## Computed Poisson's ratio and elastic constant C44, crystals that contain sulfur

For 16 crystals that contain sulfur, the table shows Poisson's ratio and elastic constant C44. These are results of r2SCAN+rVV10 calculations run in VASP.

| crystal | Poisson's ratio | C44 (GPa) |
|---|---|---|
| CdS (zinc blende) | 0.3842 | 24 |
| Cd2SeS (P-4m2) | 0.3800 | 23 |
| MgCdHgS3 (P3m1) | 0.3783 | 14 |
| ReSeS (R3m) | 0.3218 | 12 |
| HfSeS (R3m) | 0.2720 | 7 |
| PbS (rock salt) | 0.2709 | 20 |
| HgS (P3_221) | 0.2589 | 19 |
| PtSnS4 (P3m1) | 0.2458 | 11 |
| WSnSe2S2 (P3m1) | 0.2374 | 12 |
| MoTeS (R3m) | 0.2332 | 16 |
| SnS2 (Fd-3m) | 0.2317 | 41 |
| LuHS (P4/nmm) | 0.2290 | 66 |
| WMoTe2S2 (P-6m2) | 0.2280 | 18 |
| ZrHfSeS3 (P3m1) | 0.2207 | 10 |
| W3MoS8 (P-6m2) | 0.2150 | 16 |
| HfTiS4 (P-3m1) | 0.2120 | 12 |

CdS has the highest Poisson's ratio in the table, at 0.3842, and HfTiS4 the lowest, at 0.2120. The elastic constant C44 and the Poisson's ratio appear unrelated across this table. The 3 crystals that contain cadmium have a mean Poisson's ratio of 0.3808. The others average 0.2443.